Results for crystals that contain iron: volume per atom and maximum atomic spin moment

Below are 9 crystals that contain iron with their volume per atom and maximum atomic spin moment. The values come from calculations with PBEsol, run in GPAW. The mean atomic mass is fixed by the formula. It is not an output of the calculations.

| crystal | mean atomic mass (u) | volume per atom (Å³) | max. spin moment of an atom (μB) |
|---|---|---|---|
| MnFeNiPd (P4mm) | 69.0 | 12.553 | 3.34 |
| CdFeTeS (Pmmm) | 82.0 | 20.452 | 2.94 |
| FeRu2Si (Heusler) | 71.5 | 12.489 | 2.81 |
| Fe12SnPbBi2 (P-6m2) | 88.4 | 14.340 | 2.39 |
| AlFe2Ir (P4/mmm) | 82.7 | 12.413 | 1.95 |
| FeCo4W3P4 (Pm) | 80.6 | 11.638 | 1.87 |
| Mn3Fe3Sn2 (P-6m2) | 71.2 | 13.231 | 1.86 |
| FeP (I4/mmm) | 43.4 | 12.525 | 1.71 |
| FeSb (NiAs type) | 88.8 | 16.732 | 1.19 |

The maximum atomic spin moment ranges from 1.19 μB for FeSb to 3.34 μB for MnFeNiPd. The maximum atomic spin moment does not follow the mean atomic mass in any clear way. For mean atomic mass, CdFeTeS and FeCo4W3P4 are close, at 82.0 u and 80.6 u. For maximum atomic spin moment they are far apart, at 2.94 μB and 1.87 μB. Such calculations leave open whether the crystals can be made. Some of them have not gone beyond paper.